Listed in the table are the mean nearest-neighbour distance and formation energy of 13 crystals that contain magnesium, computed with PET-OMAD-S using the UPET code. The mean atomic mass was not obtained from the calculations but simply worked out from each formula.

```
crystal	mean atomic mass (u)	mean nearest-neighbour distance (Å)	formation energy (eV/atom)
Mg4IBr7 (Cm)	65	2.646	-1.5235
MgZr2BrN3 (P4/mmm)	47	2.242	-1.4833
Mg5CdS6 (C2/m)	36	2.582	-1.3280
MgZnSi2N4 (Pc)	25	1.821	-1.1236
Mg4Te3Se (R3m)	70	2.701	-0.9074
Mg3PN (Pnma)	24	2.215	-0.8040
MgSc3B8 (P6/mmm)	20	2.030	-0.6966
MgCdTe2 (P3m1)	98	2.795	-0.6005
MgAg2SnS4 (I-42m)	61	2.448	-0.5409
MgHg2Te3 (I-4m2)	135	2.803	-0.3559
Mg3Bi2 (Pn-3m)	98	2.929	-0.1119
MgInAgSn (F-43m)	91	3.054	0.0043
CaMg3C8 (Immm)	17	1.584	0.4195
```

Crystals with a higher mean atomic mass tend to have a larger mean nearest-neighbour distance as well, although the trend is not strict. MgHg2Te3 and MgInAgSn are an example that does not fit. Although the mean atomic mass of MgHg2Te3 is higher (135 u, versus 91 u for MgInAgSn), its mean nearest-neighbour distance is smaller (2.803 Å, versus 3.054 Å). Of all the crystals in the table, MgInAgSn has the largest mean nearest-neighbour distance, at 3.054 Å, and CaMg3C8 the smallest mean nearest-neighbour distance, at 1.584 Å.